Listed below are the density and volume per atom of 10 crystals of space group Cmmm, as calculated in MACE with MACE-MPA-0+D3(BJ). Unlike the other columns, the mean atomic mass is not calculated but is determined by the formula alone.

| crystal | density (g/cm³) | volume per atom (Å³) | mean atomic mass (u) |
|---|---|---|---|
| ZrTi3S8 | 3.442 | 19.75 | 40.94 |
| NbBiO4 | 7.002 | 14.46 | 60.98 |
| Y3InN4 | 6.485 | 14.00 | 54.70 |
| Ba2SrTi3O9 | 5.718 | 12.58 | 43.32 |
| TaAsO4 | 7.203 | 12.29 | 53.31 |
| GeTeO4 | 6.072 | 12.04 | 44.04 |
| GeSn3O8 | 6.630 | 11.62 | 46.40 |
| VInO4 | 5.513 | 11.53 | 38.29 |
| GeSnO4 | 6.455 | 10.95 | 42.56 |
| La2ScAl3O9 | 5.834 | 10.39 | 36.51 |

The highest density in the table belongs to TaAsO4, at 7.203 g/cm³, while the lowest is that of ZrTi3S8, at 3.442 g/cm³. The mean atomic mass and the density tend to increase together: crystals with a higher mean atomic mass mostly show a higher density. The tendency does not hold for ZrTi3S8 and La2ScAl3O9. The mean atomic mass is 40.94 u for ZrTi3S8 and 36.51 u for La2ScAl3O9, but the density of ZrTi3S8, 3.442 g/cm³, is lower than the 5.834 g/cm³ of La2ScAl3O9. The volume per atom of ZrTi3S8 is 19.75 Å³, compared with 10.39 Å³ for La2ScAl3O9. This alone explains why ZrTi3S8 is the less dense of the two despite its heavier atoms, since density is obtained by dividing the mean atomic mass by the volume per atom.